The table lists the mean nearest-neighbour distance, density and formation energy of 12 crystals of space group I4mm that contain oxygen, calculated with SevenNet-0 in SevenNet. Unlike the other columns, the mean atomic mass is taken from the formula.

```
crystal	mean nearest-neighbour distance (Å)	density (g/cm³)	mean atomic mass (u)	formation energy (eV/atom)
Y4Br3ClO4	2.55	4.182	57.9	-3.03
SnPbSO2	2.39	7.725	78.0	-0.86
Sr2CaHf2O7	2.17	6.460	57.0	-3.28
Sr3ZrRuO7	2.17	5.361	47.3	-2.55
ZrPtPb3O7	2.17	9.278	85.0	-1.46
Sr3HfRuO7	2.16	6.311	54.5	-2.62
BaAl2Pb3Bi2O12	2.15	8.521	71.1	-1.61
Sr3TiRuO7	2.13	5.417	43.6	-2.56
CeCdCuO4	2.13	7.015	54.3	-1.82
HfTiPb2O6	2.07	8.903	73.7	-2.47
LaLuMgO4	2.05	7.436	57.5	-3.13
Li2TaNbO6	1.96	4.951	38.4	-2.56
```

A higher density tends to go with a higher mean atomic mass. Compare CeCdCuO4 and Y4Br3ClO4: the density of CeCdCuO4 is higher (7.015 g/cm³ against 4.182 g/cm³), but its mean atomic mass is lower (54.3 u against 57.9 u).

Y4Br3ClO4 is less dense than CeCdCuO4 despite its heavier atoms, because they take up more room (22.99 Å³ per atom against 12.85 Å³). The density ranges from 4.182 g/cm³ for Y4Br3ClO4 to 9.278 g/cm³ for ZrPtPb3O7. Down the group, the density goes up at some steps and down at others: Sr3TiRuO7 5.417 g/cm³, Sr3ZrRuO7 5.361 g/cm³, Sr3HfRuO7 6.311 g/cm³.